**Change in volume per atom and maximum gap near the Fermi level: values for cadmium-doped crystals that contain oxygen**

The table below gives the change in volume per atom and maximum gap near the Fermi level of 7 cadmium-doped crystals that contain oxygen, all calculated with PBEsol in VASP.

\begin{tabular}{lrrrr}
\hline
crystal & crystal structure & defect & change in volume (\%) & max. gap near the Fermi level (eV) \\
\hline
La2SO2 & P-3m1 & Cd-doped, cell of 30 atoms & -0.615 & 2.88 \\
YAl3O6 & R3 & Cd-doped, cell of 40 atoms & -0.016 & 4.60 \\
Na3AgO & Pm-3m & Cd-doped, cell of 35 atoms & 0.722 & 0.28 \\
ScAl3O6 & R3 & Cd-doped, cell of 40 atoms & 0.961 & 4.71 \\
Sc2TaNbO8 & P2 & Cd-doped, cell of 24 atoms & 2.453 & 3.54 \\
LiAg3O2 & Ibam & Cd-doped, cell of 24 atoms & 5.032 & 0.38 \\
Al2AsPO8 & I-4 & Cd-doped, cell of 24 atoms & 6.142 & 4.00 \\
\hline
\end{tabular}

No crystal in the table exceeds the change in volume per atom of Cd-doped Al2AsPO8, which is 6.142 %, and none falls below that of Cd-doped La2SO2, which is -0.615 %. The change in volume per atom and the maximum gap near the Fermi level show no clear relation in this table.